For 11 crystals that contain germanium, we calculated the band gap and volume per atom with vdW-DF-cx as implemented in SIESTA. The mean atomic mass in the table is not a result of the calculations. It follows directly from the chemical formula.

| crystal | band gap (eV) | mean atomic mass (u) | volume per atom (Å³) |
|---|---|---|---|
| GeSnO4 (Pmn2_1) | 0.3 | 42.6 | 11.21 |
| LaAlGe (I4_1md) | 0.0 | 79.5 | 23.22 |
| ZrTi3Si3Ge (Pm) | 0.0 | 49.0 | 15.81 |
| CdGeP2 (I-42d) | 0.6 | 61.7 | 22.96 |
| GePb4C3 (P3m1) | 0.0 | 117.2 | 22.23 |
| GePbO2 (Cm) | 1.3 | 78.0 | 16.95 |
| ZrZn4Si2GeN8 (P1) | 2.5 | 37.1 | 11.48 |
| TaVSi2Ge2 (C2) | 0.0 | 72.2 | 14.68 |
| ZnGeO3 (Amm2) | 1.5 | 37.2 | 14.25 |
| Sc2Ge2S5 (P-3m1) | 1.0 | 43.9 | 20.59 |
| ZrTiGe (Cmcm) | 0.0 | 70.6 | 18.13 |

On the whole, the band gap and the mean atomic mass move in opposite directions, with a larger band gap mostly matching a lower mean atomic mass. GePbO2 and ZrTi3Si3Ge run against this tendency. GePbO2 has the larger band gap of the two (1.3 eV against 0.0 eV), yet its mean atomic mass is higher (78.0 u against 49.0 u).